This table covers 16 crystals that contain gallium. It gives their volume per atom and band gap, calculated with PBE+D3(BJ). The program was Quantum ESPRESSO 7.5.

| crystal | volume per atom (Å³) | band gap (eV) |
|---|---|---|
| Al2GaIn3Se6 (Cm) | 23.7 | 1.01 |
| AlGaB2N4 (Pmm2) | 9.8 | 2.34 |
| GaBSbN (P-6m2) | 18.2 | 0.00 |
| GaIn5Se5S (P3m1) | 28.0 | 0.25 |
| AlGaAg2Se2O2 (Pm) | 16.9 | 0.00 |
| GaN (wurtzite) | 11.5 | 1.86 |
| GaInSbP (R3m) | 27.1 | 0.00 |
| Ga2Te3 (R-3m) | 25.7 | 0.00 |
| AlGaSbP (P3m1) | 24.2 | 0.25 |
| Ga2AsP (P-4m2) | 21.5 | 1.07 |
| LaGaTe3 (P3m1) | 34.4 | 0.35 |
| GaN (WC type) | 10.1 | 0.00 |
| CaGa2 (P6/mmm) | 21.1 | 0.00 |
| GaN (rock salt) | 9.5 | 0.55 |
| Ga2Te2Se (R-3m) | 24.1 | 0.00 |
| AlGa3Ag4Se4O4 (R3m) | 16.9 | 0.00 |

LaGaTe3 has the largest volume per atom in the table, 34.4 Å³. GaN (rock salt) has the smallest volume per atom, 9.5 Å³. There is no clear link between the volume per atom and the band gap in these data. Compare Al2GaIn3Se6 and Ga2Te2Se. Volume per atom: 23.7 Å³ and 24.1 Å³. Band gap: 1.01 eV and 0.00 eV. Similar volume per atom, different band gap. Of the crystals listed, 5 contain nitrogen. Mean volume per atom: 11.8 Å³. Mean for the remainder: 24.0 Å³.

Some of these crystals exist only as calculations. Whether all of them can be made is not shown here.